Density, mean nearest-neighbour distance and formation energy of crystals of space group I4/mmm

The following table gives the density, mean nearest-neighbour distance and formation energy of 9 crystals of space group I4/mmm. The values are results of PET-OMat-S calculations carried out in UPET 0.3.1.

```
crystal     density (g/cm³)  mean nearest-neighbour distance (Å)  formation energy (eV/atom)
AuSn2                 9.920                                3.020                       -0.07
Fe6Co4NiPd            8.571                                2.473                       -0.01
GdCr2Ge2              7.917                                2.582                       -0.33
Ti2Ag                 6.510                                2.843                       -0.08
CaCu2Ge2              5.878                                2.603                       -0.37
Ti2NiSi6              3.896                                2.452                       -0.35
CsTi2P2               3.560                                2.745                       -0.82
Mg8SiGe2Sn            2.943                                2.788                       -0.21
Na5BrCl4              2.323                                2.834                       -1.90
```

Sorting the table by density shows the formation energy increasing for the most part. CaCu2Ge2 and Mg8SiGe2Sn do not fit the pattern. With 5.878 g/cm³, CaCu2Ge2 has a higher density than Mg8SiGe2Sn with 2.943 g/cm³, yet the formation energy of CaCu2Ge2 (-0.37 eV/atom) is lower than that of Mg8SiGe2Sn (-0.21 eV/atom). The highest formation energy belongs to Fe6Co4NiPd (-0.01 eV/atom) and the lowest to Na5BrCl4 (-1.90 eV/atom).